Table of band gap, formation energy and volume per atom for crystals that contain yttrium

The table lists 10 crystals that contain yttrium. For each, it gives the band gap, formation energy and volume per atom. All values were calculated with MS2 in VASP.

```
crystal   structure  band gap (eV)  formation energy (eV/atom)  volume per atom (Å³)
YRh3B         Pm-3m          0.000                       -0.73                 14.48
YN        rock salt          0.389                       -1.86                 14.56
CsYS2          R-3m          2.531                       -2.02                 29.00
LuYO3          P3m1          4.649                       -3.77                 12.83
YVO4       I4_1/amd          3.132                       -3.16                 13.39
Y3InO         Pm-3m          0.000                       -1.55                 21.50
YRh3C         Pm-3m          0.000                       -0.44                 14.23
Y2GaInN4      I-4m2          1.650                       -0.83                 13.01
YGaN2           R3m          1.151                       -0.85                 14.69
Y3GaO         Pm-3m          0.000                       -1.50                 20.38
```

There is an inverse trend here. Where the formation energy is higher, the band gap is mostly smaller. Not every pair fits. Y2GaInN4 has the higher formation energy, -0.83 eV/atom compared with -1.55 eV/atom for Y3InO. Its band gap, 1.650 eV, is larger than the 0.000 eV of Y3InO.